For 14 crystals of three elements the table gives density, elastic constant C44 and minimum optical phonon frequency. The numbers were calculated with SevenNet-0, run in SevenNet 0.13.0.

| crystal | structure | density (g/cm³) | C44 (GPa) | min. optical phonon at Γ (cm⁻¹) |
|---|---|---|---|---|
| MgMnS2 | R3m | 2.64 | 17.30 | 80.7 |
| Al4CuRu | P4/mmm | 4.45 | 25.45 | 85.9 |
| In6AsP5 | P3m1 | 4.74 | 25.86 | 32.8 |
| CaSnS2 | R-3m | 3.73 | 31.84 | -58.9 |
| V4FeS8 | F-43m | 3.88 | 34.29 | 92.8 |
| YGaN2 | P-4m2 | 5.09 | 36.82 | 149.7 |
| Ta2Cu3Ag | P3m1 | 11.81 | 38.06 | 38.0 |
| Al2CoCu | P4/mmm | 5.82 | 38.36 | 97.1 |
| TaW2Mo | F-43m | 16.18 | 42.41 | 80.2 |
| TaCo2Ag | P4/mmm | 12.17 | 46.38 | 80.5 |
| MgAs2O6 | P-42_1m | 4.90 | 75.98 | 108.9 |
| Lu2Hf2O7 | Fd-3m | 9.70 | 83.00 | -50.7 |
| TiTaCo6 | P4/mmm | 10.22 | 93.97 | 107.3 |
| HfGeO4 | P-42_1m | 7.76 | 96.14 | 108.4 |

A higher density usually comes with a higher elastic constant C44 here, with some exceptions. Take TaW2Mo and HfGeO4: the density is higher for TaW2Mo (16.18 g/cm³ against 7.76 g/cm³), but the elastic constant C44 is lower (42.41 GPa against 96.14 GPa).

HfGeO4 has the highest elastic constant C44 in the table, 96.14 GPa, while MgMnS2 has the lowest, 17.30 GPa. The mean elastic constant C44 is 85.04 GPa for the 3 crystals that contain oxygen and 39.16 GPa for all the others. Look for negative entries in the phonon frequencies. Those are imaginary frequencies written with a minus sign, and they tell us the structure isn't stable as it stands.